Each row of the table corresponds to one of 13 films with (11-20) faces and gives its mean nearest-neighbour distance, band gap and ionisation energy. The values were calculated with LDA using the unnamed code.

```
crystal           crystal structure                    film  mean nearest-neighbour distance (Å)  band gap (eV)  ionisation energy (eV)
Ga2BiAs(11-20)                  R3m                   4.2 Å                               2.4593            1.0                    4.97
In2S3(11-20)                    R-3                  12.9 Å                               2.4770            1.0                    6.72
AlInP2(11-20)                   R3m                   8.0 Å                               2.3860            1.3                    5.66
Ga2SbAs(11-20)                    –  8 Å, As at the surface                               2.4599            1.1                    5.24
Y2ScInN4(11-20)                R-3m                   6.7 Å                               2.1348            1.0                    3.84
Ga2AsP(11-20)                   R3m                   5.8 Å                               2.3443            0.2                    5.35
GaSb(11-20)                wurtzite                   6.4 Å                               2.6063            0.4                    5.11
SiSn2C(11-20)                   R3m                   3.8 Å                               2.0419            0.3                    4.68
Zr2SN2(11-20)              P6_3/mmc                   7.1 Å                               2.1639            1.6                    5.92
Zn2AsBr(11-20)                  R3m                   4.0 Å                               2.3370            2.3                    5.94
Al4C3(11-20)                   R-3m                   8.3 Å                               1.9428            1.0                    4.97
NaYAsBr(11-20)                  R3m                   4.1 Å                               2.7194            1.4                    4.46
Mg2ZnCdO4(11-20)               P3m1                   4.9 Å                               1.9154            1.8                    5.93
```

In this table, the mean nearest-neighbour distance and the band gap show no clear relation to each other. Among the crystals listed, the largest mean nearest-neighbour distance belongs to NaYAsBr(11-20) (2.7194 Å) and the smallest mean nearest-neighbour distance to Mg2ZnCdO4(11-20) (1.9154 Å).